## Band gap and density of crystals that contain bromine

Calculated band gap and density are tabulated for 9 crystals that contain bromine. Calculations were done with SCAN in VASP.

```
crystal   structure  band gap (eV)  density (g/cm³)
AgBr      CsCl type          0.611             6.96
CaBr2        rutile          4.999             3.32
CaHBr      P6_3/mmc          3.831             3.53
ScV2BrN2      P-6m2          0.000             5.44
PbBr2        rutile          2.806             5.37
KBr       rock salt          5.057             2.78
K2PdBr4      P4/mmm          1.482             3.58
SnBr2        rutile          1.760             4.26
KBaI2Br      P4/mmm          3.811             3.02
```

At 5.057 eV, the band gap of KBr is the largest in the table. The smallest is that of ScV2BrN2, at 0.000 eV. A tendency is seen: as the band gap rises, the density mostly falls. Compare PbBr2 (band gap 2.806 eV, density 5.37 g/cm³) with K2PdBr4 (band gap 1.482 eV, density 3.58 g/cm³). PbBr2 has the larger band gap, yet the higher density.